## A survey of films that contain arsenic: computed electron affinity, band gap and ionisation energy

Gathered in the table are 13 films that contain arsenic, together with their electron affinity, band gap and ionisation energy as calculated with VASP using HSE06. The geometries entering these calculations stem from an earlier relaxation with PBE.

| crystal | crystal structure | film | electron affinity (eV) | band gap (eV) | ionisation energy (eV) |
|---|---|---|---|---|---|
| K4BeAsP(11-20) | R3m | 5.7 Å | 1.28 | 0.93 | 2.21 |
| K2PdAs2(100) | Cmcm | 13.2 Å | 2.15 | 1.06 | 3.21 |
| CaGa2As2(11-20) | R-3m | 4.0 Å | 2.72 | 1.67 | 4.38 |
| InAs(110) | zinc blende | 4.4 Å | 3.30 | 2.21 | 5.51 |
| AlIn2As3(11-20) | P3m1 | 4.3 Å | 3.37 | 2.35 | 5.71 |
| Al4AsP3(11-20) | R3m | 3.9 Å | 3.48 | 2.95 | 6.44 |
| Ga2SbAs(11-20) | P3m1 | 4.2 Å | 3.50 | 2.19 | 5.69 |
| AlGa2Sb2As(010) | Imm2 | 4.3 Å | 3.60 | 1.76 | 5.36 |
| Al2BiAs(11-20) | R3m | 8.6 Å | 3.72 | 1.27 | 4.99 |
| Ga2In2AsP3(11-20) | R3m | 10.2 Å | 3.89 | 1.61 | 5.50 |
| Al2Ga2SbAs3(11-20) | R3m | 10.4 Å | 4.05 | 1.31 | 5.36 |
| Al3GaAs3P(11-20) | R3m | 10.0 Å | 4.26 | 1.52 | 5.78 |
| AlInAsP(11-20) | R3m | 6.2 Å | 4.57 | 1.11 | 5.69 |

At one end of the range of ionisation energies stands Al4AsP3(11-20) with 6.44 eV, at the other K4BeAsP(11-20) with 2.21 eV. Taken together, the entries show the ionisation energy growing with the band gap in most cases, so that a larger band gap mostly goes with a higher ionisation energy. A counterexample is provided by CaGa2As2(11-20), whose band gap is larger than that of AlInAsP(11-20) (1.67 eV against 1.11 eV) while its ionisation energy is lower (4.38 eV against 5.69 eV). A mean ionisation energy of 5.62 eV is found for the 7 crystals that contain aluminium, whereas the others reach an average of 4.42 eV.